# Computed electron affinity and band gap for a set of films that contain oxygen

The table lists the electron affinity and band gap of 11 films that contain oxygen, calculated with rSCAN in VASP. The geometries used here were taken from earlier relaxations with r2SCAN.

| crystal | crystal structure | film | electron affinity (eV) | band gap (eV) |
|---|---|---|---|---|
| TiO2(110) | P4_2/mnm | 16.2 Å | 5.681 | 1.997 |
| HfSiO4(010) | Cmmm | 13.1 Å | 5.381 | 2.185 |
| Al4CO4(010) | Cmc2_1 | 8.6 Å | 4.942 | 0.838 |
| NaSbO3(11-20) | R-3 | 10.7 Å | 4.739 | 2.660 |
| CdO(110) | zinc blende | 5.4 Å | 4.732 | 1.013 |
| HfTiO4(010) | P2_12_12 | 10.1 Å | 3.941 | 3.159 |
| BSbO4(100) | I-4 | 9.6 Å | 3.842 | 3.125 |
| SiGeO4(110) | C222_1 | 14.9 Å | 3.773 | 4.896 |
| Ga2O3(0001) | R-3c | 4.5 Å | 3.541 | 2.843 |
| MgHf2O5(001) | Cmcm | 10.4 Å | 1.584 | 4.125 |
| MgO(001) | rock salt | 6.3 Å | 1.415 | 4.119 |

The electron affinity ranged from 1.415 eV for MgO(001) to 5.681 eV for TiO2(110). Crystals with a larger band gap generally had a smaller electron affinity, although the trend was not strict. Compared with Al4CO4(010), TiO2(110) had a larger band gap (1.997 eV against 0.838 eV) but a larger electron affinity (5.681 eV against 4.942 eV), contrary to the trend.